**Computed minimum direct gap, formation energy and density of crystals that contain lithium**

For 9 crystals that contain lithium, the table gives the minimum direct gap, formation energy and density that SIESTA 5.4.2 yields at the BLYP level.

```
crystal    structure  minimum direct gap (eV)  formation energy (eV/atom)  density (g/cm³)
Li3VO4        Pmn2_1                    3.904                     -2.6133            2.483
LiMgP         P4/nmm                    1.992                     -0.7741            1.735
Li3PO4        Pmn2_1                    5.819                     -2.4376            2.336
LiNb2AgO6         R3                    2.345                     -2.4661            5.269
KLiNb2O6          R3                    2.576                     -2.7929            4.059
Li2AgH3         C2/m                    1.528                     -0.2270            3.658
Li4CdP2         R-3m                    1.241                     -0.6698            2.363
LiBeP         P4/nmm                    1.792                     -0.6375            1.926
Li2AgBr3        C2/m                    2.864                     -1.4053            4.179
```

Crystals with a higher formation energy mostly have a smaller minimum direct gap. One exception involves Li3PO4 and KLiNb2O6. The formation energy of Li3PO4 is higher (-2.4376 eV/atom against -2.7929 eV/atom), but its minimum direct gap is larger (5.819 eV against 2.576 eV). A similar exception appears for Li2AgBr3 and LiNb2AgO6: the formation energy of Li2AgBr3 is higher than that of LiNb2AgO6 (-1.4053 eV/atom against -2.4661 eV/atom), but the minimum direct gap of Li2AgBr3 is larger (2.864 eV against 2.345 eV). At 5.819 eV, the minimum direct gap of Li3PO4 exceeds that of every other crystal here, and at 1.241 eV, the minimum direct gap of Li4CdP2 falls below all the rest.